The following table holds calculated values. It gives the estimated Vickers hardness and Debye temperature for 7 crystals that contain aluminium. The calculations used LDA in GPAW.

| crystal | estimated Vickers hardness (GPa) | elastic Debye temperature (K) |
|---|---|---|
| InAlSb2 (P-4m2) | 3.98 | 238 |
| Al2SbAs (P3m1) | 5.04 | 322 |
| AlInAs2 (R3m) | 5.14 | 300 |
| AlIn2As2P (Cm) | 5.21 | 302 |
| Al2SbAs (R3m) | 5.24 | 328 |
| Al3SbAs2 (P3m1) | 5.53 | 345 |
| Al4AsP3 (Pmm2) | 6.90 | 491 |

Among these crystals, the Debye temperature is highest for Al4AsP3 (491 K). It is lowest for InAlSb2 (238 K). The table shows a tendency. The Debye temperature mostly grows with the estimated Vickers hardness. AlInAs2 and Al2SbAs (P3m1) form an exception. AlInAs2 has the higher estimated Vickers hardness of the two, with 5.14 GPa against 5.04 GPa. Its Debye temperature, however, is lower, with 300 K against 322 K.